Crystals of space group Aem2: mean nearest-neighbour distance and formation energy

Unnamed-code calculations with PBE gave the mean nearest-neighbour distance and formation energy of the 8 crystals of space group Aem2 tabulated below.

```
crystal        mean nearest-neighbour distance (Å)  formation energy (eV/atom)
Ta3Te2                                        2.77                      -0.183
Ta3O2                                         2.19                      -1.510
AlGaAg2Se4                                    2.46                      -0.489
Al3In3Sb2AsP3                                 2.52                      -0.285
Ta3S2                                         2.49                      -0.772
Mg6BiSbAs2                                    2.74                      -0.425
MgZnCdHgSe4                                   2.56                      -0.689
Ta3Se2                                        2.60                      -0.541
```

- Of these crystals, Ta3Te2 has the largest mean nearest-neighbour distance, at 2.77 Å, and Ta3O2 the smallest mean nearest-neighbour distance, at 2.19 Å.
- The mean nearest-neighbour distance mostly follows the formation energy, being larger in crystals whose formation energy is higher.
- Against this, AlGaAg2Se4 has a higher formation energy than MgZnCdHgSe4 (-0.489 eV/atom against -0.689 eV/atom) but a smaller mean nearest-neighbour distance (2.46 Å against 2.56 Å).
- Series with one element going down a group: Ta3O2 2.19 Å, Ta3S2 2.49 Å, Ta3Se2 2.60 Å, Ta3Te2 2.77 Å. The mean nearest-neighbour distance rises throughout.